**Lattice parameter a and minimum optical phonon frequency for a set of crystals with the wurtzite structure**

The table below lists the lattice parameter a and minimum optical phonon frequency of 12 crystals with the wurtzite structure, as calculated with r2SCAN+D3(BJ)-ATM in the unnamed plane-wave code.

\begin{tabular}{lrr}
\hline
crystal & a (Å) & min. optical phonon at Γ (cm⁻¹) \\
\hline
BN & 2.540 & 487.7 \\
AlN & 3.100 & 249.4 \\
GaN & 3.176 & 142.3 \\
AlP & 3.853 & 110.2 \\
MgS & 4.013 & 91.5 \\
ZnO & 3.228 & 91.4 \\
GaP & 3.828 & 81.0 \\
AlAs & 3.991 & 75.6 \\
ZnS & 3.791 & 71.0 \\
GaAs & 3.979 & 60.1 \\
InAs & 4.293 & 41.1 \\
CdS & 4.147 & 41.0 \\
\hline
\end{tabular}

In this set, the minimum optical phonon frequency is highest for BN and lowest for CdS, with values of 487.7 cm⁻¹ and 41.0 cm⁻¹. For most entries, a higher minimum optical phonon frequency is accompanied by a smaller lattice parameter a. This does not hold for MgS and ZnS. The minimum optical phonon frequency of MgS is higher (91.5 cm⁻¹ against 71.0 cm⁻¹), but its lattice parameter a is larger (4.013 Å against 3.791 Å). Along AlN 249.4 cm⁻¹, AlP 110.2 cm⁻¹, AlAs 75.6 cm⁻¹, where only one element moves down its group, each step is accompanied by a fall in the minimum optical phonon frequency. Taken together, the 3 crystals that contain nitrogen give a mean minimum optical phonon frequency of 293.1 cm⁻¹, the remaining ones a mean of 73.7 cm⁻¹.